Mean nearest-neighbour distance and density of crystals of two elements

The following table gives the mean nearest-neighbour distance and density of 12 crystals of two elements, as calculated with PBEsol in GPAW. The mean atomic mass required no calculation of the crystal and was obtained from the formula alone.

| crystal | mean nearest-neighbour distance (Å) | mean atomic mass (u) | density (g/cm³) |
|---|---|---|---|
| CoPt (Pmma) | 2.59 | 127.0 | 16.23 |
| IrSe2 (C2/m) | 2.45 | 116.7 | 10.20 |
| TaGe2 (I4/mmm) | 2.75 | 108.7 | 11.35 |
| LiAg3 (Fm-3m) | 2.76 | 82.6 | 8.47 |
| CoMo (R-3m) | 2.62 | 77.4 | 10.01 |
| NiGe2 (CdI2 type) | 2.40 | 68.0 | 7.66 |
| FeP4 (C2/c) | 2.19 | 35.9 | 4.18 |
| Al6Cu (R-3) | 2.73 | 32.2 | 3.46 |
| AlP (P6_3/mmc) | 2.35 | 29.0 | 2.47 |
| MgS (P6_3mc) | 2.45 | 28.2 | 2.08 |
| MnBe2 (P6_3/mmc) | 2.15 | 24.3 | 4.89 |
| Si2C (Fd-3m) | 2.04 | 22.7 | 3.44 |

Crystals with a larger mean nearest-neighbour distance generally also had a higher mean atomic mass. An exception to this tendency was Al6Cu: its mean nearest-neighbour distance was larger than that of IrSe2 (2.73 Å against 2.45 Å), yet its mean atomic mass was lower (32.2 u against 116.7 u). The crystals TaGe2 and Al6Cu had nearly the same mean nearest-neighbour distance (2.75 Å and 2.73 Å) but clearly different values of mean atomic mass (108.7 u and 32.2 u).